We calculated maximum atomic spin moment and band gap on the k-point mesh for 12 crystals that contain oxygen with PBE+U, using VASP 6.6.1, and put the results in the table below. Gaps under 0.1 eV are given as zero. The mean atomic mass follows directly from the chemical formula, so no calculation was needed for it.

| crystal | structure | max. spin moment of an atom (μB) | mean atomic mass (u) | gap on the k-point mesh (eV) |
|---|---|---|---|---|
| CsNa2FeO3 | Pmmn | 4.1 | 40.4 | 0.69 |
| LiVPtO4 | Imma | 1.9 | 45.3 | 1.47 |
| RbVMn2O7 | P2/c | 2.9 | 32.6 | 0.27 |
| Sr2MnIn2O6 | I4/mmm | 4.0 | 50.5 | 0.00 |
| SrV2As2O8 | R-3 | 2.6 | 35.9 | 1.17 |
| Mn2FeB2O6 | Pnnm | 4.6 | 25.8 | 2.94 |
| KVCuO3 | C2/c | 1.1 | 33.6 | 1.83 |
| NaVCoO4 | Cmcm | 2.7 | 28.1 | 2.64 |
| Mg2VAs2O9 | I4cm | 1.1 | 28.1 | 3.00 |
| CrSb6P2O16 | C2 | 2.9 | 44.0 | 0.00 |
| CrCd2PO6 | Cmcm | 2.9 | 40.4 | 0.92 |
| SrMnGe2O7 | Cmcm | 2.8 | 36.3 | 0.97 |

Band gap on the k-point mesh and mean atomic mass mostly pull in opposite directions in this table. One exception is LiVPtO4 against RbVMn2O7: LiVPtO4 has the larger band gap on the k-point mesh (1.47 eV versus 0.27 eV), but its mean atomic mass is higher, 45.3 u versus 32.6 u.